Change in volume per atom and distance to the site's neighbours across antimony-doped crystals that contain germanium

For 16 antimony-doped crystals that contain germanium, the change in volume per atom and distance to the site's neighbours were calculated with MACE-MPA-0. The calculations were run in MACE, and the results are collected in the table below.

```
crystal    crystal structure                                                             defect  change in volume (%)  mean distance to neighbours (Å)
Zn2GeSnO6                 R3                                         Sb-doped, cell of 40 atoms                  2.40                           2.0143
SiGeSn2                 P3m1                                         Sb-doped, cell of 32 atoms                  0.18                           2.7747
Si4Ge3C                  R3m  Sb-doped, +3% biaxial strain in the (111) plane, cell of 32 atoms                  1.78                           2.2792
Fe3Ge                  Fm-3m                                         Sb-doped, cell of 32 atoms                  1.70                           2.5669
SiGe3Sn2                P3m1                                         Sb-doped, cell of 36 atoms                  0.17                           2.8357
SiGe2C                  P3m1                                         Sb-doped, cell of 36 atoms                  1.34                           2.1796
Si3GeO8                 Immm                                         Sb-doped, cell of 48 atoms                  2.59                           1.9753
Si5GeN8                  I-4                                         Sb-doped, cell of 28 atoms                  4.72                           2.0400
Si3Ge5Sn2                R3m                                         Sb-doped, cell of 30 atoms                  0.35                           2.7169
GeSn5                     Cm                                         Sb-doped, cell of 24 atoms                  0.18                           2.8777
Si3Ge                   P3m1                                         Sb-doped, cell of 36 atoms                  1.01                           2.5968
Al2SiGeO7                 Cm                                         Sb-doped, cell of 44 atoms                  2.10                           1.8973
SiGe             zinc blende                                         Sb-doped, cell of 32 atoms                  1.51                           2.6334
GePb             zinc blende                                         Sb-doped, cell of 32 atoms                  1.45                           2.9531
Ru4Si3Ge                  R3                                         Sb-doped, cell of 32 atoms                  1.91                           2.8201
Si2GeSnC2               P3m1                                         Sb-doped, cell of 54 atoms                  1.06                           2.5679
```

The change in volume per atom ranges from 0.17 % for Sb-doped SiGe3Sn2 to 4.72 % for Sb-doped Si5GeN8. In general, the change in volume per atom falls as the distance to the site's neighbours rises, though not in every case. The tendency does not hold for Sb-doped Ru4Si3Ge and Sb-doped SiGe2C: Sb-doped Ru4Si3Ge has the larger distance to the site's neighbours, 2.8201 Å against 2.1796 Å, but a larger change in volume per atom, 1.91 % against 1.34 %. The tendency is broken once more by Sb-doped GePb in comparison with Sb-doped SiGeSn2. Of the two, Sb-doped GePb shows the larger distance to the site's neighbours, 2.9531 Å as opposed to 2.7747 Å. Its change in volume per atom of 1.45 % is larger than that of Sb-doped SiGeSn2, which is 0.18 %.